Crystals of space group Cmmm: transverse speed of sound, bulk modulus, longitudinal speed of sound and shear modulus

The transverse speed of sound, bulk modulus, longitudinal speed of sound and shear modulus shown here for 16 crystals of space group Cmmm are calculated values. SevenNet 0.13.0 was used, with SevenNet-l3i5 as the method.

| crystal | transverse speed of sound (km/s) | bulk modulus (GPa) | longitudinal speed of sound (km/s) | shear modulus (GPa) |
|---|---|---|---|---|
| Zr2NbSiO8 | 4.287 | 211.00 | 8.10 | 94.51 |
| Sc2GaInN4 | 4.182 | 185.66 | 7.38 | 104.39 |
| Hf2SiGeO8 | 3.964 | 223.54 | 7.11 | 118.36 |
| YSc2In2N5 | 3.906 | 166.36 | 6.88 | 94.24 |
| MgMn2B2 | 4.013 | 124.22 | 6.75 | 82.95 |
| AlCu2B2 | 2.233 | 172.34 | 6.11 | 27.95 |
| Ir3RuO8 | 2.740 | 255.69 | 5.93 | 76.44 |
| Ca3ZnF8 | 2.933 | 71.09 | 5.89 | 26.35 |
| LuTaO4 | 3.017 | 185.28 | 5.73 | 81.23 |
| NbMo3 | 1.995 | 242.51 | 5.52 | 38.37 |
| YNiRh4 | 2.584 | 181.35 | 5.33 | 62.15 |
| AlRe2B2 | 2.418 | 178.65 | 4.69 | 73.47 |
| TiMnGa2 | 2.406 | 99.06 | 4.68 | 40.43 |
| LaZnPt4 | 1.615 | 146.99 | 3.69 | 37.77 |
| In4TeSeO4 | 1.365 | 75.02 | 3.58 | 13.53 |
| Pb4TeSe3 | 1.623 | 43.08 | 3.00 | 20.79 |

The highest transverse speed of sound in the table is found for Zr2NbSiO8 (4.287 km/s), the lowest for In4TeSeO4 (1.365 km/s). A tendency can be seen for the longitudinal speed of sound to be higher in crystals whose transverse speed of sound is higher. LuTaO4 and AlCu2B2 go against this. Although the transverse speed of sound of LuTaO4 (3.017 km/s) is higher than that of AlCu2B2 (2.233 km/s), a lower longitudinal speed of sound is obtained for LuTaO4: 5.73 km/s against 6.11 km/s.